Nitrogen interstitials: maximum shift of a host atom and defect formation energy

Listed below are 9 nitrogen interstitials with their maximum shift of a host atom and defect formation energy, as calculated with PBE in VASP.

```
crystal  crystal structure                                                                     defect  max. shift of a host atom (Å)  defect formation energy (eV)
Pd                     fcc                                           N interstitial, cell of 28 atoms                          0.053                         1.470
Nb3Sn                Pm-3n                                           N interstitial, cell of 33 atoms                          0.114                        -0.925
Pt                     fcc                                           N interstitial, cell of 28 atoms                          0.185                         2.465
Al4In               I4/mmm                                           N interstitial, cell of 26 atoms                          0.204                        -1.185
SrPd2          cubic Laves                                           N interstitial, cell of 25 atoms                          0.298                         1.428
Sc5InN6               C2/m                                           N interstitial, cell of 25 atoms                          0.368                         3.753
Si2GeN4               Imma                                           N interstitial, cell of 29 atoms                          0.502                         5.135
RuSb2                 Pnnm  N interstitial, +0.8% biaxial strain in the (001) plane, cell of 25 atoms                          0.520                         2.526
WMoN2             P6_3/mmc                                           N interstitial, cell of 33 atoms                          0.666                         5.115
```

A higher defect formation energy mostly went together with a larger maximum shift of a host atom. Not every crystal followed this tendency. The N interstitial in Pd, with a defect formation energy of 1.470 eV, had a higher defect formation energy than the N interstitial in Al4In (-1.185 eV), yet its maximum shift of a host atom of 0.053 Å was smaller than the 0.204 Å of the N interstitial in Al4In.

The largest maximum shift of a host atom was calculated for the N interstitial in WMoN2, at 0.666 Å, and the smallest maximum shift of a host atom for the N interstitial in Pd, at 0.053 Å. Taken separately, the 3 crystals that contain nitrogen averaged 0.512 Å in maximum shift of a host atom, while the others averaged 0.229 Å.